### Computed change in volume per atom and distance to the site's neighbours for point defects in crystals that contain selenium

We worked through 14 point defects in crystals that contain selenium in the unnamed code, computing the change in volume per atom and distance to the site's neighbours of each with r2SCAN+rVV10, and the results went into the table below.

```
crystal      crystal structure                      defect  change in volume (%)  mean distance to neighbours (Å)
MoSe2                 P6_3/mmc  Li-doped, cell of 24 atoms                  1.10                            2.589
PtSe2                CdI2 type  Re-doped, cell of 27 atoms                  1.46                            2.540
TaMoSe4                  P-6m2   I-doped, cell of 24 atoms                  0.40                            2.756
HgSe                    P3_221  Mo-doped, cell of 24 atoms                 −2.87                            2.592
W4SeS7                    P3m1   P-doped, cell of 48 atoms                 −0.64                            2.405
Hg5Te2Se2S                  Cm  Ga-doped, cell of 30 atoms                 −0.85                            2.520
Sn2Pb4Te5Se               P3m1  Sb-doped, cell of 36 atoms                 −0.12                            3.044
InSe                     P-6m2  Zr-doped, cell of 32 atoms                 −0.47                            2.682
GeSe                      Pnma                    12.5% Pt                 −3.01                            2.429
NbW3Se8                  P-6m2   S-doped, cell of 36 atoms                 −0.48                            2.416
Se                      P3_121                    11.1% Cu                −11.81                            2.402
ZnSe                  wurtzite  Si-doped, cell of 36 atoms                  1.54                            2.626
WMo2Te4Se2               P-6m2   V-doped, cell of 36 atoms                 −0.29                            2.525
HfSe2                CdI2 type                      25% Te                  3.30                            2.758
```

HfSe2 with 25% Te stood out with the largest change in volume per atom of the set, 3.30 %, and Se with 11.1% Cu with the smallest change in volume per atom, −11.81 %. We saw change in volume per atom follow distance to the site's neighbours in the main, so that a larger distance to the site's neighbours usually went with a larger change in volume per atom. Take Sb-doped Sn2Pb4Te5Se and Si-doped ZnSe. Sb-doped Sn2Pb4Te5Se had a larger distance to the site's neighbours (3.044 Å vs. 2.626 Å) but a smaller change in volume per atom (−0.12 % vs. 1.54 %), which went against the trend. With almost equal distances to the site's neighbours (2.416 Å for S-doped NbW3Se8, 2.402 Å for Se with 11.1% Cu), the two still differed clearly in change in volume per atom, −0.48 % against −11.81 %.